The table below lists the minimum direct gap, electron affinity and ionisation energy of 6 films that contain nitrogen, as calculated with PBE in PySCF.

\begin{tabular}{lrrrrr}
\hline
crystal & crystal structure & film & minimum direct gap (eV) & electron affinity (eV) & ionisation energy (eV) \\
\hline
Li2CN2(100) & I4/mmm & 5.6 Å & 3.54 & 1.505 & 4.9 \\
Al5Ga3B2N10(11-20) & – & 8 Å, B at the surface & 2.13 & 3.173 & 5.3 \\
GaN(110) & zinc blende & 6.4 Å & 1.69 & 4.280 & 5.8 \\
Ge3N4(0001) & P6\_3/m & 7.8 Å & 0.60 & 5.318 & 5.9 \\
AlGaAsN(11-20) & P3m1 & 7.2 Å & 0.51 & 4.427 & 4.9 \\
In2AsN(10-10) & – & 8 Å, N at the surface & 0.49 & 4.546 & 4.7 \\
\hline
\end{tabular}

Comparing the columns shows that a smaller electron affinity mostly accompanies a larger minimum direct gap, even if the pattern has exceptions. A counterexample appears with Ge3N4(0001) and AlGaAsN(11-20): with 0.60 eV against 0.51 eV, Ge3N4(0001) has the larger minimum direct gap, and still its electron affinity is larger, at 5.318 eV compared with 4.427 eV. Looking at the minimum direct gap column, Li2CN2(100) stands at the top with 3.54 eV, whereas In2AsN(10-10), at 0.49 eV, has the smallest minimum direct gap of the table.